# Table of density of states near the Fermi level and substitution energy for point defects in crystals that contain tantalum

Below are 13 point defects in crystals that contain tantalum. For each, the density of states near the Fermi level and substitution energy were calculated with PBE, using Quantum ESPRESSO 7.5.

```
crystal   crystal structure                                                                 defect  DOS within 0.4 eV of the Fermi level (states/eV per atom)  substitution energy (eV)
TaNbRu2              P4/mmm                                             Hf-doped, cell of 32 atoms                                                       0.85                    -0.565
ScTaMo4               F-43m                                             Pb-doped, cell of 24 atoms                                                       0.68                     1.749
Ta6In5             P6_3/mmc                                             Ag-doped, cell of 44 atoms                                                       0.55                     0.907
TaNbC2                P-6m2                                              V-doped, cell of 36 atoms                                                       0.45                     0.411
TaNb3C3                 R3m                                             Zr-doped, cell of 28 atoms                                                       0.40                    -0.103
TaB2                 P6/mmm  Nb-doped, +0.75% biaxial strain in the (0001) plane, cell of 24 atoms                                                       0.32                    -0.300
TaC                  I4/mmm     B-doped, −1.6% biaxial strain in the (001) plane, cell of 32 atoms                                                       0.32                     0.228
TiTa2C3                C2/m  O-doped, −0.75% biaxial strain in the (11-20) plane, cell of 24 atoms                                                       0.31                    -1.851
HfTaNbC3               P3m1                                             Ti-doped, cell of 24 atoms                                                       0.31                     0.268
TiTaAl6              P4/mmm                                             Ga-doped, cell of 32 atoms                                                       0.31                     0.112
TaP                 WC type                                             Pb-doped, cell of 36 atoms                                                       0.29                     5.741
TaAlSiC                 R3m                                             Ge-doped, cell of 28 atoms                                                       0.28                     0.027
YTaC2                  R-3m                                              B-doped, cell of 28 atoms                                                       0.21                     1.002
```

In this table, the density of states near the Fermi level and the substitution energy show no clear relation.